Density and volume per atom in crystals of four elements from calculations

This table lists the density and volume per atom of 16 crystals of four elements. The values were calculated with SevenNet-l3i5 in SevenNet. The mean atomic mass follows from the formula alone. No calculation was needed for it.

\begin{tabular}{lrrrr}
\hline
crystal & structure & density (g/cm³) & volume per atom (Å³) & mean atomic mass (u) \\
\hline
TaNbCN & P3m1 & 10.9 & 11.4 & 75.0 \\
ScAu2BiO4 & P-3m1 & 9.0 & 16.4 & 89.0 \\
BaSn3Pb2O9 & P4/mmm & 8.2 & 14.3 & 70.1 \\
ZrHf2TiO8 & C2/m & 7.0 & 12.3 & 52.0 \\
LuAl2InO6 & R3 & 7.0 & 10.5 & 44.0 \\
Zr2HfGeO8 & P1 & 6.7 & 11.6 & 46.8 \\
Sr3ZrHf2O9 & P4/mmm & 6.6 & 14.4 & 57.0 \\
Ba2NbInO6 & Fm-3m & 6.4 & 14.9 & 57.8 \\
HfSi2Ge2C & P3m1 & 6.4 & 17.1 & 65.3 \\
KLaSn2O6 & I-42m & 6.2 & 13.7 & 51.1 \\
Sr2MgWO6 & Fm-3m & 6.2 & 12.9 & 47.9 \\
GaCuHg2S4 & I-42m & 6.0 & 22.8 & 82.8 \\
CdCu2SnTe4 & I-42m & 5.8 & 31.1 & 108.6 \\
MgZn4SnO6 & Cm & 5.2 & 13.4 & 41.7 \\
CdGeAsP & Cc & 4.9 & 24.7 & 72.7 \\
Zn7HgSeS7 & Pm & 4.6 & 21.5 & 60.1 \\
\hline
\end{tabular}

Most crystals with a larger volume per atom also show a higher mean atomic mass. This does not have to hold for every pair. Comparing Sr3ZrHf2O9 and TaNbCN shows an exception. The volume per atom is larger for Sr3ZrHf2O9 (14.4 Å³) than for TaNbCN (11.4 Å³). The mean atomic mass, however, is lower for Sr3ZrHf2O9 (57.0 u) than for TaNbCN (75.0 u). Compare TaNbCN and Zr2HfGeO8. Their volume per atom is almost the same, 11.4 Å³ and 11.6 Å³. Their mean atomic mass is not, with 75.0 u for TaNbCN and 46.8 u for Zr2HfGeO8. Of all crystals in the table, CdCu2SnTe4 has the largest volume per atom, at 31.1 Å³. LuAl2InO6 has the smallest volume per atom, at 10.5 Å³.